Mean nearest-neighbour distance, density and band gap of crystals of space group Pm that contain phosphorus

For 8 crystals of space group Pm that contain phosphorus, the mean nearest-neighbour distance, density and band gap given below were obtained from LDA calculations carried out in Quantum ESPRESSO.

```
crystal	mean nearest-neighbour distance (Å)	density (g/cm³)	band gap (eV)
AlGa3As3P	2.39	4.75	0.9
Al2GaInP4	2.36	3.58	1.2
Al4SbAs2P	2.43	3.69	0.6
In7BAs2P6	2.38	5.10	0.1
ScAl2GaP4	2.36	2.88	1.5
Ga3InAs3P	2.41	5.31	0.2
GaIn7As2P6	2.48	5.09	0.3
AlIn7As2P6	2.49	4.91	0.5
```

A higher density is, for most entries, accompanied by a smaller band gap. One exception concerns AlGa3As3P and Al4SbAs2P. The density is higher for AlGa3As3P (4.75 g/cm³) than for Al4SbAs2P (3.69 g/cm³), whereas the band gap is larger for AlGa3As3P (0.9 eV) than for Al4SbAs2P (0.6 eV). With 1.5 eV, ScAl2GaP4 has the largest band gap of all entries, whereas the band gap of In7BAs2P6, 0.1 eV, is the smallest.